**Point defects in crystals that contain sulfur and their distance to the site's neighbours and change in volume per atom**

We calculated the distance to the site's neighbours and change in volume per atom of 21 point defects in crystals that contain sulfur at the PET-MAD-S 1.6 level with UPET 0.3.1. The values are listed in the table below.

```
crystal       crystal structure                      defect  mean distance to neighbours (Å)  change in volume (%)
CdPbTeS                     R3m  Bi-doped, cell of 28 atoms                           3.0674                  0.19
Na4CaCS                   P-6m2   P-doped, cell of 28 atoms                           2.8627                  1.11
Zn3HgTe2S2                 P3m1                    12.5% Cl                           2.8177                  2.45
ZnCd3S4                   P-43m  Br-doped, cell of 32 atoms                           2.8099                  1.51
ZnCdSeS                    P3m1  Cl-doped, cell of 36 atoms                           2.7676                  1.83
NaYS2                      R-3m  Mg-doped, cell of 28 atoms                           2.7453                 -3.32
ZrHfGe2S2                  P4mm                      25% Si                           2.6845                 -1.10
NaCu4S4                   P-3m1                      25% Cl                           2.6491                  9.16
Ta3S5                        P1  As-doped, cell of 32 atoms                           2.5755                  0.19
SiPbS3                      R3c                    12.5% Bi                           2.5603                  0.47
Cd3SeS2                      Cm  As-doped, cell of 36 atoms                           2.5526                  0.17
Cu2HgGeS4                 I-42m                      25% Cd                           2.5306                  5.33
LiNbS3                      R-3  Zn-doped, cell of 30 atoms                           2.5271                 -1.37
BaAu2SnS4                C222_1  In-doped, cell of 32 atoms                           2.4920                 -0.60
KZrCuS3                    Cmcm  Cd-doped, cell of 36 atoms                           2.4634                  1.84
Mg2Zn2SiGeS8               C2/m  Al-doped, cell of 28 atoms                           2.4289                 -0.22
GaCuSeS                    P3m1                    11.1% As                           2.4143                  0.17
Zn5Se2S3                    R3m                      20% Ga                           2.3952                  3.29
Co2CuS4                  spinel  Ga-doped, cell of 28 atoms                           2.2938                  1.53
Cu3Se2S                    Cmcm   P-doped, cell of 36 atoms                           2.2485                 -0.91
Na2TiCuS4                 P-6m2   V-doped, cell of 32 atoms                           2.2442                 -1.16
```

The change in volume per atom and the distance to the site's neighbours do not appear to be correlated in any obvious way for these crystals. The change in volume per atom ranges from -3.32 % for Mg-doped NaYS2 to 9.16 % for NaCu4S4 with 25% Cl.